For 12 crystals that contain silicon, we calculated the formation energy, volume per atom, transverse speed of sound and maximum zone-centre phonon frequency without LO shift with SevenNet-l3i5 in SevenNet 0.13.0, and the results are collected in the table below.

| crystal | formation energy (eV/atom) | volume per atom (Å³) | transverse speed of sound (km/s) | max. phonon at Γ, no LO shift (cm⁻¹) |
|---|---|---|---|---|
| Si3Sn7 (R3m) | 0.1127 | 31.19 | 1.8 | 405 |
| CoNiIrSi6 (Imm2) | -0.4572 | 13.85 | 1.9 | 357 |
| Cd4SiGeO8 (P3m1) | -1.5387 | 14.19 | 2.0 | 864 |
| CoNiRu2Si8 (R3m) | -0.4135 | 13.93 | 2.1 | 416 |
| SnSiO4 (C222_1) | -2.0354 | 17.49 | 2.2 | 997 |
| HfTaSi (Ima2) | -0.6090 | 17.44 | 2.3 | 348 |
| Ni3PtSi3Ge (Pm) | -0.5011 | 13.28 | 2.4 | 387 |
| HfIn2SiO7 (Cm) | -2.3836 | 14.00 | 2.6 | 992 |
| Zn4SiSnO8 (F-43m) | -1.6360 | 11.11 | 2.6 | 718 |
| Si3GeC2 (Cm) | 0.1258 | 13.64 | 3.8 | 702 |
| Sc2SiGeO7 (Cm) | -2.8456 | 12.32 | 4.0 | 1038 |
| SiGe2SnO8 (Immm) | -1.7901 | 10.01 | 4.4 | 840 |

A higher formation energy mostly goes together with a lower maximum zone-centre phonon frequency without LO shift. For Si3GeC2 and HfTaSi, the trend does not hold: the formation energy is 0.1258 eV/atom for Si3GeC2 and -0.6090 eV/atom for HfTaSi, whereas the maximum zone-centre phonon frequency without LO shift is 702 cm⁻¹ and 348 cm⁻¹, respectively, so the maximum zone-centre phonon frequency without LO shift of Si3GeC2 is higher. Of the crystals in the table, 6 contain oxygen. Their mean formation energy is -2.0382 eV/atom, whereas that of the others is -0.2904 eV/atom.

Whether each of these crystals can actually be made is not established by such calculations. Some are known only on paper.